Calculated values of the density, band gap, Young's modulus and longitudinal speed of sound for 14 crystals of four elements are collected in the table. The calculations used r2SCAN in the unnamed code.

| crystal | structure | density (g/cm³) | band gap (eV) | Young's modulus (GPa) | longitudinal speed of sound (km/s) |
|---|---|---|---|---|---|
| ScZnAlO4 | Imma | 4.5 | 4.0 | 233 | 8.2 |
| YSc2InN4 | I4/mmm | 5.8 | 1.0 | 309 | 7.9 |
| AlGaIn2O6 | P-6m2 | 6.3 | 2.5 | 236 | 7.2 |
| TaVMoC2 | R3m | 10.2 | 0.0 | 371 | 6.8 |
| Al4Co2AgRu | I4/mmm | 7.0 | 0.0 | 257 | 6.7 |
| LaLuAl2O6 | P-3m1 | 6.2 | 3.9 | 179 | 6.5 |
| AlGaAsN | P222_1 | 4.8 | 0.0 | 154 | 6.3 |
| Zn2SiSnP4 | I-4 | 4.0 | 1.5 | 125 | 6.1 |
| CuPtIrRu | P4mm | 16.7 | 0.0 | 360 | 5.2 |
| TiTaAlRu | P4mm | 9.3 | 0.0 | 168 | 5.1 |
| MnCd2Re5Ge4 | Cmmm | 11.6 | 0.0 | 214 | 4.9 |
| AlGaInSb3 | Cm | 5.1 | 0.7 | 74 | 4.2 |
| CdCu2SnTe4 | Aem2 | 5.9 | 0.0 | 43 | 3.4 |
| ZnCd2HgTe4 | Cm | 6.2 | 0.7 | 43 | 3.2 |

In most cases, a crystal with a higher Young's modulus also has a higher longitudinal speed of sound. Against this tendency, CuPtIrRu has a higher Young's modulus than ScZnAlO4 (360 GPa against 233 GPa) and still a lower longitudinal speed of sound (5.2 km/s against 8.2 km/s). At the top of the range of longitudinal speed of sound is ScZnAlO4 with 8.2 km/s. At the bottom is ZnCd2HgTe4 with 3.2 km/s.

Not all of these crystals are necessarily possible to make, and some exist only on paper. Calculations like these cannot settle that question.